**Net spin moments per atom across crystals of three elements**

The table below collects the net spin moments per atom for 13 crystals of three elements, computed with AM05 in VASP. One thing to keep in mind is that the structures were relaxed beforehand with a different method, PBEsol. Unlike the other columns, the mean atomic mass follows from the formula alone.

\begin{tabular}{lrr}
\hline
crystal & mean atomic mass (u) & net moment per atom (μB) \\
\hline
CoIrRu (P3m1) & 117.41 & 0.0 \\
CuCrO2 (C2/m) & 36.88 & 0.0 \\
Mn2CoNi (Pmmm) & 56.88 & 0.0 \\
ZnNiO2 (P-4m2) & 39.02 & 0.0 \\
Ti3VO8 (C2/m) & 26.88 & 0.1 \\
TaCoIr (Imma) & 144.03 & 0.2 \\
K3CrF6 (Fm-3m) & 28.33 & 0.3 \\
CoNi2Mo2 (I4mm) & 73.64 & 0.3 \\
CoIrW (Imma) & 145.00 & 0.3 \\
VGaO3 (R-3) & 33.73 & 0.4 \\
Co3Ag3Sn2 (P4mm) & 92.23 & 0.5 \\
Cr3PO7 (R3m) & 27.18 & 0.8 \\
MnCoAs (P4/nmm) & 62.93 & 1.0 \\
\hline
\end{tabular}

Similar mean atomic mass doesn't mean similar net spin moment per atom, as Ti3VO8 (26.88 u) and Cr3PO7 (27.18 u) show with a net spin moment per atom of 0.1 μB and 0.8 μB respectively. Knowing the mean atomic mass of one of these crystals wouldn't let us guess its net spin moment per atom with any confidence.